**Films with (100) faces and their computed mean nearest-neighbour distance and surface energy**

These are my PET-OMat-S results from UPET 0.3.1 for 14 films with (100) faces, listing the mean nearest-neighbour distance and surface energy of each.

\begin{tabular}{lrrrr}
\hline
crystal & crystal structure & film & mean nearest-neighbour distance (Å) & surface energy (J/m²) \\
\hline
Al2W(100) & Cmmm & 5.5 Å & 2.683 & 1.7 \\
TaMo(100) & Cmmm & 6.4 Å & 2.650 & 3.1 \\
Cu3Sn(100) & Pmmn & 6.4 Å & 2.621 & 1.0 \\
Y2Ni2Ge(100) & Immm & 8.2 Å & 2.585 & 1.3 \\
NaFeAs(100) & P4/nmm & 5.8 Å & 2.560 & 0.6 \\
Sc2Ni2Sn(100) & P4/mbm & 3.5 Å & 2.493 & 1.4 \\
NiSb2(100) & Pnnm & 10.4 Å & 2.491 & 1.0 \\
NiPdGe2(100) & Pmn2\_1 & 7.1 Å & 2.392 & 1.1 \\
Al3AsP2(100) & I-4m2 & 5.9 Å & 2.377 & 0.9 \\
Co2NiSi6(100) & Immm & 3.8 Å & 2.297 & 1.5 \\
Hf4CN2(100) & I4/mmm & 8.9 Å & 2.207 & 1.6 \\
Ti2BC(100) & P2\_1/m & 8.7 Å & 2.016 & 1.6 \\
TaCrO4(100) & Cmmm & 9.7 Å & 1.932 & 2.0 \\
VO2(100) & rutile & 11.5 Å & 1.878 & 1.0 \\
\hline
\end{tabular}

The mean nearest-neighbour distance tells you little about the surface energy in this table. I don't see a consistent pattern. TaMo(100) and Cu3Sn(100) have nearly the same mean nearest-neighbour distance (2.650 Å and 2.621 Å), but their surface energy differs clearly: 3.1 J/m² against 1.0 J/m².